Below are calculated formation energy and effective electron mass for 13 crystals that contain strontium. Method: LDA, program: GPAW 26.7.0. The mean atomic mass column isn't a calculated result. It follows directly from the formula.

```
crystal             formation energy (eV/atom)  electron mass (mₑ)  mean atomic mass (u)
SrAl2C2 (P-3m1)                          -0.16                0.35                 33.12
NaSrLiGeS4 (I-4)                         -1.32                0.51                 39.80
BaSr2Ti3O9 (P-3m1)                       -3.51                0.53                 40.01
BaSrTi2O6 (Fm-3m)                        -3.50                0.53                 41.67
Ba2SrTi3O9 (P-3m1)                       -3.49                0.53                 43.32
Sr2TiSnO6 (P4mm)                         -3.05                2.89                 43.78
Sr3HfTi2O9 (P-3m1)                       -3.58                0.57                 45.41
BaSrZr2O6 (P4/mmm)                       -3.66                0.47                 50.34
Sr2ZrSnS2O4 (I4/m)                       -2.48                0.38                 51.33
Sr2ZrPbO6 (P4/mmm)                       -2.81                0.32                 56.97
SrCaHf2O6 (Amm2)                         -3.63                0.78                 58.07
SrCaCd4P4 (C2/m)                         -0.62                0.10                 70.12
SrAgTeF (P4/nmm)                         -2.04                0.21                 85.52
```

Of all the crystals here, SrCaCd4P4 has the smallest effective electron mass, 0.10 mₑ, and Sr2TiSnO6 the largest, 2.89 mₑ. As a rule, though with exceptions, the effective electron mass is smaller where the formation energy is higher. Compare Sr2TiSnO6 and BaSrZr2O6: Sr2TiSnO6 has a formation energy of -3.05 eV/atom and BaSrZr2O6 one of -3.66 eV/atom, so Sr2TiSnO6 has the higher formation energy. Its effective electron mass is larger, though: 2.89 mₑ for Sr2TiSnO6, 0.47 mₑ for BaSrZr2O6. 5 of the crystals contain titanium. Their effective electron mass averages 1.01 mₑ, while the others come to 0.39 mₑ.